The density of states near the Fermi level and work function of 9 films with (11-20) faces that contain antimony are listed below. They were computed with VASP, using r2SCAN. The crystal structures had been relaxed with PBEsol before these calculations.

```
crystal	crystal structure	film	DOS within 0.2 eV of the Fermi level (states/eV per atom)	work function (eV)
TaGe2Sb(11-20)	R3m	5.5 Å	0.581	4.4
MnSb(11-20)	NiAs type	4.0 Å	0.490	4.6
TiCrSb2(11-20)	P-3m1	8.1 Å	0.434	4.4
Cr2SbTe(11-20)	P-6m2	4.0 Å	0.357	4.7
GeSb2Se4(11-20)	R-3m	9.7 Å	0.267	5.0
AlInSbAs(11-20)	R3m	7.8 Å	0.248	4.0
InBSbN(11-20)	P3m1	5.4 Å	0.171	4.6
GaSbP6(11-20)	R3m	10.9 Å	0.163	4.8
In2SbN(11-20)	R3m	7.8 Å	0.134	4.3
```

Knowing the density of states near the Fermi level of a crystal here says little about its work function. Among the crystals, 3 contain indium. Their mean density of states near the Fermi level is 0.184 states/eV per atom, against 0.382 states/eV per atom for the rest. The density of states near the Fermi level of TaGe2Sb(11-20) is 0.581 states/eV per atom, the highest in the table. The density of states near the Fermi level of In2SbN(11-20) is 0.134 states/eV per atom, the lowest.